Worked example: Debye temperature, volume per atom, Poisson's ratio and Young's modulus of crystals that contain titanium

We start with a table of 10 crystals that contain titanium. Its columns show the Debye temperature, volume per atom, Poisson's ratio and Young's modulus, each calculated with UPET at the PET-OMat-S level.

| crystal | structure | elastic Debye temperature (K) | volume per atom (Å³) | Poisson's ratio | Young's modulus (GPa) |
|---|---|---|---|---|---|
| La2TiRuO6 | R-3 | 426.2 | 12.4 | 0.35 | 164 |
| Ti2CoW | P4/mmm | 344.0 | 14.6 | 0.34 | 163 |
| Ti4CrN3 | P6_3/mmc | 633.4 | 11.1 | 0.30 | 250 |
| TiNi4Mo | F-43m | 473.2 | 12.4 | 0.30 | 238 |
| HfTiNbN3 | P-3m1 | 566.8 | 10.8 | 0.29 | 340 |
| Zr2TiCrN4 | P2/m | 637.1 | 10.7 | 0.27 | 300 |
| Zr2Ti3N5 | C2/m | 701.2 | 10.7 | 0.27 | 340 |
| TiTa2Nb3C6 | Pm | 627.2 | 11.2 | 0.26 | 425 |
| TiO | Pm-3m | 759.4 | 11.3 | 0.25 | 313 |
| Ti7CN6 | R-3m | 856.9 | 9.7 | 0.25 | 403 |

Broadly speaking, where the Poisson's ratio is higher, the Debye temperature is lower. Not every pair follows this. The Debye temperature of Ti4CrN3 (633.4 K) is higher than that of HfTiNbN3 (566.8 K), even though Ti4CrN3 has a higher Poisson's ratio, 0.30 against 0.29.